**Band gap and density for a set of crystals that contain zinc**

This table holds the band gap and density of 16 crystals that contain zinc. All values were computed in VASP 6.6.1 at the LDA level. LDA usually gives volumes slightly smaller than measured, and so densities slightly too high. A calculation of this type cannot show that a crystal can be made. Several of the crystals here are so far only on paper.

| crystal | structure | band gap (eV) | density (g/cm³) |
|---|---|---|---|
| ZnHg3Te4 | P-43m | 0.000 | 7.675 |
| MnZnTe2 | P4/mmm | 0.000 | 7.202 |
| ZnHg3S4 | P-43m | 0.000 | 7.143 |
| ZnSnO3 | R3c | 1.379 | 6.986 |
| LaZn | CsCl type | 0.000 | 6.976 |
| TiZn | CsCl type | 0.000 | 6.518 |
| ZnIn2Te4 | I-4 | 0.834 | 6.021 |
| Zn3CdTe4 | P-43m | 1.048 | 5.961 |
| LuZn3As2P | P-6m2 | 0.618 | 5.497 |
| MgZnO2 | Imma | 1.994 | 5.475 |
| MgZn4Te5 | I-4m2 | 1.396 | 5.453 |
| MgZn3O4 | P-43m | 1.368 | 5.164 |
| ZnSnP2 | Aem2 | 0.486 | 4.680 |
| Zn3CdS4 | P-43m | 1.740 | 4.553 |
| MgZnAl4O8 | F-43m | 4.680 | 4.174 |
| Zn4Si3GeP8 | P-4 | 1.149 | 3.717 |

Sorting by band gap roughly sorts by density as well, but in the opposite direction. ZnSnO3 and ZnSnP2 go the other way. Although the band gap of ZnSnO3 is larger (1.379 eV versus 0.486 eV), its density of 6.986 g/cm³ is higher than the 4.680 g/cm³ found for ZnSnP2.

Compare ZnSnO3 and MgZn3O4. Their band gaps nearly match (1.379 eV against 1.368 eV), while their densities are clearly apart (6.986 g/cm³ against 5.164 g/cm³). Split by whether they contain phosphorus, the crystals give mean densities of 4.631 g/cm³ (the 3 that do) and 6.100 g/cm³ (the rest). No crystal here has a density above that of ZnHg3Te4, which is 7.675 g/cm³, and none has one below that of Zn4Si3GeP8, which is 3.717 g/cm³.